**Films with (110) faces: net spin moment per atom, density of states near the Fermi level and surface energy**

This table contains net spin moment per atom, density of states near the Fermi level and surface energy of 9 films with (110) faces. The values come from PBEsol calculations run in SIESTA.

```
crystal       crystal structure   film  net moment per atom (μB)  DOS within 0.2 eV of the Fermi level (states/eV per atom)  surface energy (J/m²)
FeW3(110)                 Fm-3m  6.5 Å                     0.408                                                        1.0                    3.4
MnFe2Co(110)               P4mm  7.9 Å                     2.093                                                        1.2                    3.2
Fe2Ni(110)               I4/mmm  6.9 Å                     2.024                                                        1.1                    3.1
MnCo2Si(110)            Heusler  7.9 Å                     1.101                                                        0.7                    2.7
Ta2CoRu(110)             P4/mmm  6.4 Å                     0.088                                                        0.8                    2.6
FeCo2Si(110)            Heusler  5.9 Å                     1.197                                                        0.7                    2.5
MnAl2Cu(110)             P4/mmm  4.0 Å                     0.787                                                        0.6                    1.9
MnPd(110)             CsCl type  4.3 Å                     2.309                                                        0.5                    1.8
Al2CoAg(110)             P4/mmm  8.0 Å                     0.000                                                        0.5                    1.7
```

Sorting the entries by density of states near the Fermi level does not produce any clear trend in net spin moment per atom. Of all entries, MnPd(110) shows the largest net spin moment per atom (2.309 μB) and Al2CoAg(110) the smallest (0.000 μB).